The following values of density and elastic constant C44 for 14 crystals of space group P3m1 are calculated, not measured. The calculations used SevenNet-l3i5 as implemented in SevenNet.

| crystal | density (g/cm³) | C44 (GPa) |
|---|---|---|
| VWC | 11.44 | 101 |
| TiNbAl2Co8 | 7.60 | 35 |
| TaSi2C3 | 6.46 | 49 |
| Hf3CrMo2N6 | 11.03 | 84 |
| TiTaN2 | 8.41 | 38 |
| MgZnSe2 | 4.05 | 15 |
| Al5GaAs5P | 4.59 | 22 |
| Mg6TeS5 | 2.42 | 16 |
| CoRh | 10.66 | 69 |
| Cd5HgSe3S3 | 5.37 | 13 |
| AlGaInSb3 | 4.95 | 13 |
| Zn2CdHg3S6 | 5.84 | 14 |
| TiAlCo8Mo2 | 8.44 | 44 |
| Co2Ni2GeSn | 9.19 | 22 |

VWC has the highest density in the table, at 11.44 g/cm³, while Mg6TeS5 has the lowest, at 2.42 g/cm³. On the whole, the elastic constant C44 tends to be higher where the density is higher. The tendency does not hold for Co2Ni2GeSn and TaSi2C3. Although Co2Ni2GeSn has a higher density (9.19 g/cm³, against 6.46 g/cm³ for TaSi2C3), its elastic constant C44 of 22 GPa is lower than the 49 GPa of TaSi2C3. Comparing Cd5HgSe3S3 with Mg6TeS5 gives a further exception. Although the density is higher for Cd5HgSe3S3 (5.37 g/cm³) than for Mg6TeS5 (2.42 g/cm³), the elastic constant C44 of Cd5HgSe3S3 (13 GPa) is lower than that of Mg6TeS5 (16 GPa). Averaged over the 3 crystals that contain sulfur, the density is 4.54 g/cm³, compared with 7.89 g/cm³ for the others.